For 6 crystals of space group P6_3mc, the volume per atom, band gap and formation energy were calculated with LAK using VASP. The results are collected in the following table. The mean atomic mass is obtained from the formula of each compound and is therefore not an outcome of the calculations.

```
crystal  volume per atom (Å³)  band gap (eV)  mean atomic mass (u)  formation energy (eV/atom)
CsSnP                   35.46            0.9                    94                       −0.40
KSnP                    30.47            1.3                    63                       −0.44
CuTeCN                  24.54            1.5                    54                        0.24
CuCSN                   17.71            2.3                    30                       −0.01
LiBeSb                  17.45            1.2                    46                       −0.22
TiSiC2                  11.96            1.6                    25                       −0.17
```

The band gap ranges from 0.9 eV for CsSnP to 2.3 eV for CuCSN. The mean atomic mass and the band gap show a broad tendency to run in opposite directions. Crystals with a higher mean atomic mass mostly have a smaller band gap. The trend does not hold for all pairs. The mean atomic mass of KSnP is higher than that of LiBeSb (63 u against 46 u), but its band gap is larger (1.3 eV against 1.2 eV). Separating out the 3 crystals that contain carbon gives a mean band gap of 1.8 eV for this subset and 1.1 eV for the others.